The following table gives calculated band gap and ionisation energy for 11 films with (11-20) faces. The calculations used LDA and were carried out with CP2K.

```
crystal             crystal structure             film  band gap (eV)  ionisation energy (eV)
Ge3Sn(11-20)                      R3m  6.3 Å, H-capped           1.18                    4.36
NaYAsBr(11-20)                    R3m           12.4 Å           1.49                    4.37
Si2Ge(11-20)                     P3m1  7.8 Å, H-capped           1.19                    4.49
HgZnTe2(11-20)                    R3m            4.4 Å           1.81                    5.33
ZnHgSe2(11-20)                    R3m            8.3 Å           1.09                    5.58
Hg2AsI(11-20)                     R3m            6.7 Å           1.54                    5.63
CsICl2(11-20)                    R-3m            9.0 Å           1.79                    5.82
AlN(11-20)                   wurtzite            9.3 Å           3.25                    6.04
ZnCdSe2(11-20)                   P3m1            4.1 Å           2.46                    6.05
GaAlN2(11-20)                    P3m1            9.5 Å           2.42                    6.06
Zn3Cd2Se2S3(11-20)                R3m            3.9 Å           2.51                    6.07
```

Values of the ionisation energy lie between 4.36 eV, for Ge3Sn(11-20), and 6.07 eV, for Zn3Cd2Se2S3(11-20). Crystals with a larger band gap tend to have a higher ionisation energy as well, although the relation is not strict. One case that departs from this is NaYAsBr(11-20), whose band gap of 1.49 eV exceeds the 1.09 eV of ZnHgSe2(11-20), while its ionisation energy of 4.37 eV is lower than the 5.58 eV of ZnHgSe2(11-20). Averaged over the 3 crystals that contain selenium, the ionisation energy is 5.90 eV, while the remaining crystals average 5.26 eV.